## Calculated density of states near the Fermi level, work function, energy above the bulk and mean nearest-neighbour distance of sheets that contain tellurium

This table contains the density of states near the Fermi level, work function, energy above the bulk and mean nearest-neighbour distance of 12 sheets that contain tellurium. All values were obtained from calculations with LDA in CP2K.

\begin{tabular}{lrrrrr}
\hline
crystal & form & DOS within 0.2 eV of the Fermi level (states/eV per atom) & work function (eV) & energy above the bulk (J/m²) & mean nearest-neighbour distance (Å) \\
\hline
SiTe2 & 2 layers & 0.447 & 5.0 & 0.2 & 2.6966 \\
Tl2GePbTe2 & 2 layers & 0.085 & 5.1 & 0.2 & 2.7646 \\
MoTe2 & 2 layers & 0.248 & 4.7 & 0.3 & 2.7068 \\
In3Te4 & 2 layers & 0.212 & 5.1 & 0.3 & 2.9113 \\
TiTeSe & single layer & 0.423 & 5.1 & 0.3 & 2.5801 \\
Ti2Te2C & single layer & 1.056 & 4.6 & 0.3 & 2.3448 \\
ZrTiPTe2 & single layer & 0.452 & 5.2 & 0.3 & 2.6223 \\
GaSbTe3 & single layer & 0.399 & 5.1 & 0.3 & 2.8656 \\
ZrTe2 & 4 layers & 0.310 & 5.1 & 0.3 & 2.8640 \\
MnFeTe2 & 2 layers & 0.522 & 4.5 & 0.4 & 2.5410 \\
TiTe2 & 4 layers & 0.470 & 5.1 & 0.4 & 2.7286 \\
Ni2SbTe2 & 2 layers & 0.500 & 4.8 & 0.4 & 2.5483 \\
\hline
\end{tabular}

As a general tendency, rather than a rule, the crystals with a higher density of states near the Fermi level are those with a smaller mean nearest-neighbour distance. TiTe2 departs from this tendency: its density of states near the Fermi level is higher than that of TiTeSe (0.470 states/eV per atom against 0.423 states/eV per atom), yet its mean nearest-neighbour distance is larger (2.7286 Å against 2.5801 Å). Of the crystals in the table, Ti2Te2C has the highest density of states near the Fermi level (1.056 states/eV per atom) and Tl2GePbTe2 the lowest (0.085 states/eV per atom). Among the 4 crystals that contain titanium, the density of states near the Fermi level averages 0.600 states/eV per atom, whereas the remaining crystals average 0.340 states/eV per atom.